This table contains calculated values of density, maximum zone-centre phonon frequency without LO shift and mean nearest-neighbour distance for 9 crystals of space group P4mm. All calculations were done in MACE 0.3.16 using MACE-MPA-0.

```
crystal      density (g/cm³)  max. phonon at Γ, no LO shift (cm⁻¹)  mean nearest-neighbour distance (Å)
Ti2Pt3Ir3B2           14.444                                716.94                                2.199
Fe2CoPt               11.766                                253.34                                2.542
Fe3CoPt               11.034                                252.94                                2.530
Ti2CuPt                9.742                                278.48                                2.628
VPtRu3Si5              8.885                                396.85                                2.514
CuBiO2                 8.191                                419.88                                2.120
Ni2PdSi3               6.862                                351.19                                2.360
Ti7Al4Ag3              5.478                                317.17                                2.823
NaLiFe2P2              3.720                                355.99                                2.410
```

- Ti7Al4Ag3 has the largest mean nearest-neighbour distance (2.823 Å) and CuBiO2 the smallest (2.120 Å).
- A higher maximum zone-centre phonon frequency without LO shift usually goes together with a smaller mean nearest-neighbour distance in this table.
- This does not hold for Ti7Al4Ag3 and Fe3CoPt: Ti7Al4Ag3 has the higher maximum zone-centre phonon frequency without LO shift of the two, 317.17 cm⁻¹ compared with 252.94 cm⁻¹, while its mean nearest-neighbour distance of 2.823 Å is larger than the 2.530 Å of Fe3CoPt.
- The same kind of exception occurs for VPtRu3Si5 and Ni2PdSi3. Although VPtRu3Si5 has the higher maximum zone-centre phonon frequency without LO shift of the two (396.85 cm⁻¹ against 351.19 cm⁻¹), its mean nearest-neighbour distance is larger: 2.514 Å against 2.360 Å.